Calculations with revPBE in GPAW give the band gap and effective electron mass of 7 crystals of three elements, collected in the table below. The structures themselves come from an earlier relaxation with rev-vdW-DF2. No calculation was needed for the mean atomic mass, which the formula determines.

| crystal | structure | band gap (eV) | electron mass (mₑ) | mean atomic mass (u) |
|---|---|---|---|---|
| Sn2SeS | Pmc2_1 | 0.6 | 0.182 | 87.11 |
| Ge2SeS | Pmc2_1 | 1.0 | 0.247 | 64.07 |
| Ge2SeS | P2_1/m | 1.0 | 0.256 | 64.07 |
| ZnGeO2 | Cmc2_1 | 1.4 | 0.348 | 42.50 |
| MgGeO2 | Cmc2_1 | 1.9 | 0.414 | 32.23 |
| WMoTe4 | P-6m2 | 0.7 | 0.471 | 131.70 |
| MoTeSe | P-6m2 | 0.6 | 0.713 | 100.84 |

As a rule, the band gap falls as the mean atomic mass rises in this table. The tendency has exceptions, among them WMoTe4 and Sn2SeS. Although the mean atomic mass of WMoTe4 is higher, at 131.70 u against 87.11 u, its band gap is larger: 0.7 eV against 0.6 eV. Among the 4 crystals that contain germanium, the mean band gap is 1.3 eV. For all the others it is 0.6 eV.